# Table of substitution energy and density of states near the Fermi level for a set of tin-doped crystals that contain silicon

Here are 9 tin-doped crystals that contain silicon with their substitution energy and density of states near the Fermi level. Every value was computed with r2SCAN, and the runs were done in VASP.

```
crystal   crystal structure                      defect  substitution energy (eV)  DOS within 0.4 eV of the Fermi level (states/eV per atom)
HfNi2Si2             I4/mmm  Sn-doped, cell of 25 atoms                     2.186                                                      0.519
Hf5Si3             P6_3/mcm  Sn-doped, cell of 48 atoms                     1.284                                                      0.460
NaAlSi               P4/nmm  Sn-doped, cell of 24 atoms                     1.152                                                      0.121
WSiGe                  I4mm  Sn-doped, cell of 27 atoms                     1.239                                                      0.156
SrAl2Si2              P-3m1  Sn-doped, cell of 30 atoms                     0.882                                                      0.126
Si3Ge3C2               P3m1  Sn-doped, cell of 32 atoms                     1.441                                                      0.143
MgCuSi                P-62m  Sn-doped, cell of 27 atoms                     0.174                                                      0.372
PdSi                  P2_13  Sn-doped, cell of 32 atoms                     0.236                                                      0.355
AlCo2Si2              P-3m1  Sn-doped, cell of 45 atoms                     1.649                                                      0.329
```

Across this set, knowing the density of states near the Fermi level of a crystal says little about its substitution energy. Splitting the table helps here: crystals that contain aluminium (3 of them) average 0.192 states/eV per atom in density of states near the Fermi level, the remaining ones 0.334 states/eV per atom.